**Calculated density of states near the Fermi level and Fermi velocity for crystals that contain zinc**

For 6 crystals that contain zinc, SCAN calculations in GPAW 26.7.0 yield the density of states near the Fermi level and Fermi velocity shown in the table. The structures are relaxed with PBEsol first and then used as they are. The calculations do not produce the mean atomic mass. The formula determines it.

| crystal | structure | DOS within 0.2 eV of the Fermi level (states/eV per atom) | mean Fermi velocity (×10⁵ m/s) | mean atomic mass (u) |
|---|---|---|---|---|
| ZnRe2 | I4/mmm | 0.36 | 5.30 | 146 |
| ZnPd2Bi | Heusler | 0.28 | 8.16 | 122 |
| ZnGeTe2 | R-3m | 0.29 | 7.94 | 98 |
| ZnAg | CsCl type | 0.23 | 15.30 | 87 |
| NbZn3 | Cu3Au type | 0.32 | 5.82 | 72 |
| VZn3 | Cu3Au type | 0.44 | 4.00 | 62 |

The density of states near the Fermi level and the Fermi velocity order all crystals in exactly opposite sequence. The density of states near the Fermi level ranges from 0.23 states/eV per atom for ZnAg up to 0.44 states/eV per atom for VZn3.